# Computed surface energy and maximum atomic spin moment for films that contain bismuth

We calculated the surface energy and maximum atomic spin moment of 15 films that contain bismuth with PBEsol in VASP 6.6.1. The table collects the results.

```
crystal,crystal structure,film,surface energy (J/m²),max. spin moment of an atom (μB)
Ce2BiO2(101),I4/mmm,7.6 Å,0.97,0.60
CeBiS2O(100),P4/nmm,8.0 Å,0.59,0.62
InCoAuBi(010),Pmn2_1,14.2 Å,1.01,0.80
FeBiI(100),Pmn2_1,9.3 Å,0.53,2.25
RbFe2Bi2(101),I4/mmm,3.5 Å,0.64,2.47
FeBi2(101),I4/mcm,4.4 Å,0.60,2.52
CaMnBi2(100),P4/nmm,6.8 Å,0.66,2.81
Mn2BiAs(11-20),P-6m2,7.6 Å,0.96,3.25
MnBi(11-20),NiAs type,4.2 Å,0.75,3.42
MnGaFeBi(100),Pmn2_1,4.1 Å,0.99,3.44
HoBi(001),rock salt,6.3 Å,0.60,3.55
DyPtBi(110),half-Heusler,4.7 Å,0.97,4.58
EuIn2Bi2(10-10),P-3m1,4.6 Å,0.61,6.62
EuMg2Bi2(0001),P-3m1,15.3 Å,0.55,6.63
Gd2BiO2(101),I4/mmm,7.4 Å,0.95,6.76
```

The maximum atomic spin moment is largest for Gd2BiO2(101) (6.76 μB) and smallest for Ce2BiO2(101) (0.60 μB). The surface energy and the maximum atomic spin moment show no clear relation in this table. A pair with similar surface energy but clearly different maximum atomic spin moment is Ce2BiO2(101) (0.97 J/m², 0.60 μB) and Mn2BiAs(11-20) (0.96 J/m², 3.25 μB).